Calculated effective electron mass and density: crystals of space group Cm that contain oxygen

For each of 15 crystals of space group Cm that contain oxygen, the table gives effective electron mass and density. These are PBE results obtained with VASP.

| crystal | electron mass (mₑ) | density (g/cm³) |
|---|---|---|
| Ga2Cd3SnO8 | 0.133 | 6.41 |
| ZnGa2Cd2GeO8 | 0.148 | 6.12 |
| MgZn2CdO4 | 0.161 | 5.13 |
| AlGa3O6 | 0.263 | 5.20 |
| Zn2Al3GaO8 | 0.295 | 4.68 |
| Al3InO6 | 0.337 | 4.53 |
| MgZn4SnO6 | 0.403 | 5.22 |
| Rb6AlInO6 | 0.406 | 4.07 |
| Rb6ScAlO6 | 0.424 | 3.74 |
| ScAl2GaSiO8 | 0.435 | 3.88 |
| ScBiO3 | 0.446 | 6.93 |
| La2LuAlO6 | 0.468 | 6.46 |
| CdSn5O6 | 0.568 | 6.02 |
| La3ScO6 | 0.764 | 5.52 |
| AlBi3O6 | 0.810 | 8.28 |

The largest effective electron mass belongs to AlBi3O6, at 0.810 mₑ. The smallest belongs to Ga2Cd3SnO8, at 0.133 mₑ. In this table, density does not follow effective electron mass in any clear way. Crystals that contain gallium (5 of them) average 0.255 mₑ in effective electron mass. The remaining crystals average 0.479 mₑ.